Work function and surface energy for a set of films with (100) faces

Here are the work function and surface energy I calculated for 9 films with (100) faces, using r2SCAN as implemented in the unnamed code.

```
crystal	crystal structure	film	work function (eV)	surface energy (J/m²)
In(100)	I4/mmm	6.7 Å	4.2	0.416
Sr2As(100)	I4/mmm	11.9 Å	2.5	0.492
TiNbO4(100)	Cmmm	6.6 Å	4.6	0.682
Ag8Au(100)	I4/mmm	4.3 Å	4.2	1.072
LaNi2P2(100)	I4/mmm	7.9 Å	3.8	1.226
ThPt2Si2(100)	P4/nmm	8.5 Å	4.0	1.533
PdSi(100)	Pnma	11.1 Å	4.9	1.667
Ti5WC6(100)	C2/m	6.4 Å	4.0	1.789
Zr3Si(100)	P4_2/n	10.9 Å	3.5	1.950
```

In this set of crystals, knowing the surface energy tells you little about the work function. Of all the crystals in the table, PdSi(100) has the largest work function, at 4.9 eV, while Sr2As(100) has the smallest, at 2.5 eV.